This table holds calculated effective hole mass and minimum direct gap for 7 crystals of two elements, obtained with LDA in GPAW with local orbitals. Structural relaxation had been done separately, with rev-vdW-DF2. The mean atomic mass was derived from the formula rather than computed.

| crystal | hole mass (mₑ) | minimum direct gap (eV) | mean atomic mass (u) |
|---|---|---|---|
| GeS (Pnma) | 0.42 | 1.1 | 52.3 |
| SnI2 (Pnma) | 0.92 | 1.8 | 124.2 |
| SnCl2 (Pnma) | 1.47 | 3.2 | 63.2 |
| IF3 (Cmc2_1) | 1.52 | 1.7 | 46.0 |
| AlN (P6_3/mmc) | 1.66 | 2.7 | 20.5 |
| BrF3 (Cmc2_1) | 2.04 | 2.0 | 34.2 |
| ClF3 (Cmc2_1) | 4.73 | 2.5 | 23.1 |

On the whole, the mean atomic mass fell as the effective hole mass rose, though not in every case. SnI2 and GeS went against this. SnI2 had the larger effective hole mass, 0.92 mₑ against 0.42 mₑ, but its mean atomic mass, 124.2 u, was higher than the 52.3 u of GeS. The mean effective hole mass was 2.76 mₑ for the 3 crystals that contain fluorine, against 1.12 mₑ for the rest. Along ClF3 4.73 mₑ, BrF3 2.04 mₑ, IF3 1.52 mₑ, with one element stepping down its group, each step lowered the effective hole mass.